A table of surface energy, work function and mean nearest-neighbour distance for films that contain titanium

This table collects calculated values for 8 films that contain titanium. The properties shown are surface energy, work function and mean nearest-neighbour distance, and every value comes from PBEsol calculations in Quantum ESPRESSO.

```json
[
  {"crystal": "Ti2N(001)", "crystal structure": "rutile", "film": "7.5 Å", "surface energy (J/m²)": 3.0, "work function (eV)": 3.212, "mean nearest-neighbour distance (Å)": 1.99},
  {"crystal": "TiO(11-20)", "crystal structure": "WC type", "film": "4.2 Å", "surface energy (J/m²)": 2.4, "work function (eV)": 3.397, "mean nearest-neighbour distance (Å)": 2.03},
  {"crystal": "Ti2NbN3(001)", "crystal structure": "Immm", "film": "13.6 Å", "surface energy (J/m²)": 2.8, "work function (eV)": 3.505, "mean nearest-neighbour distance (Å)": 2.08},
  {"crystal": "HfTiN(010)", "crystal structure": "Cmmm", "film": "3.7 Å", "surface energy (J/m²)": 2.7, "work function (eV)": 3.805, "mean nearest-neighbour distance (Å)": 2.08},
  {"crystal": "TiVSi2(100)", "crystal structure": "Immm", "film": "6.8 Å", "surface energy (J/m²)": 2.1, "work function (eV)": 4.071, "mean nearest-neighbour distance (Å)": 2.50},
  {"crystal": "TiP(11-20)", "crystal structure": "P6_3/mmc", "film": "6.9 Å", "surface energy (J/m²)": 1.9, "work function (eV)": 4.402, "mean nearest-neighbour distance (Å)": 2.37},
  {"crystal": "Ti2O3(100)", "crystal structure": "Pnma", "film": "11.7 Å", "surface energy (J/m²)": 1.6, "work function (eV)": 4.587, "mean nearest-neighbour distance (Å)": 1.98},
  {"crystal": "TiRuO4(100)", "crystal structure": "P-42_1m", "film": "4.6 Å", "surface energy (J/m²)": 1.4, "work function (eV)": 6.185, "mean nearest-neighbour distance (Å)": 1.83}
]
```

As a rule, crystals with a higher surface energy have a smaller work function, though the rule does not hold in every case. One exception is given by Ti2NbN3(001) and TiO(11-20), with values of surface energy of 2.8 J/m² and 2.4 J/m² and values of work function of 3.505 eV and 3.397 eV. Here the crystal with the higher surface energy, Ti2NbN3(001), has the larger work function. The 3 crystals that contain nitrogen have a mean work function of 3.507 eV, while the rest have a mean of 4.528 eV.